## The change in volume per atom and distance to the site's neighbours of point defects in crystals that contain indium

We look at 18 point defects in crystals that contain indium in this table. The columns hold the change in volume per atom and distance to the site's neighbours. Every value was calculated with UPET 0.3.1 using PET-OMat-S.

```
crystal,crystal structure,defect,change in volume (%),mean distance to neighbours (Å)
Ga3InSbAs3,Cm,16.7% C,-7.685,2.125
In3BAs4,Pm,16.7% Fe,-5.106,2.480
Mn2AlInGe2,P4mm,25% Si,-1.867,2.675
AlInO3,R32,"Ge-doped, cell of 40 atoms",-1.541,1.998
In2SbP,P3m1,"Ge-doped, cell of 36 atoms",-1.309,2.636
Al4In2As5P,P3m1,"Be-doped, cell of 36 atoms",-0.897,2.625
Ga3InSb4,P-43m,"Ge-doped, cell of 32 atoms",-0.639,2.719
Ba2LiInO4,P4/mmm,25% La,-0.549,2.758
GaIn2Sb3,P3m1,"Cd-doped, cell of 24 atoms",-0.492,2.813
YScInN3,Imm2,"Sn-doped, cell of 54 atoms",-0.127,2.315
Al2InN3,Cmc2_1,"Sn-doped, cell of 24 atoms",0.051,2.111
Al5InAs3P3,Cm,11.1% Si,0.212,2.436
In4PN3,Pmm2,6.25% Hg,0.669,2.371
Ga3In3Sb2As4,P3m1,"Te-doped, cell of 36 atoms",0.762,2.788
ScAlInN3,Cc,"Zn-doped, cell of 36 atoms",1.203,2.051
In2Ge2O7,C2/m,14.3% N,1.262,1.814
GaInS3,R32,"Cl-doped, cell of 30 atoms",2.984,3.021
Al5InN6,Cm,"Pb-doped, cell of 24 atoms",5.508,2.281
```

Start with the extremes. Pb-doped Al5InN6 has the largest change in volume per atom in the table, at 5.508 %. Ga3InSbAs3 with 16.7% C has the smallest, at -7.685 %. Look at the distance to the site's neighbours and change in volume per atom columns side by side. No clear trend appears in this set. Take Ga3InSbAs3 with 16.7% C and Sn-doped Al2InN3. By distance to the site's neighbours they are almost twins, at 2.125 Å and 2.111 Å. By change in volume per atom they differ clearly, at -7.685 % and 0.051 %.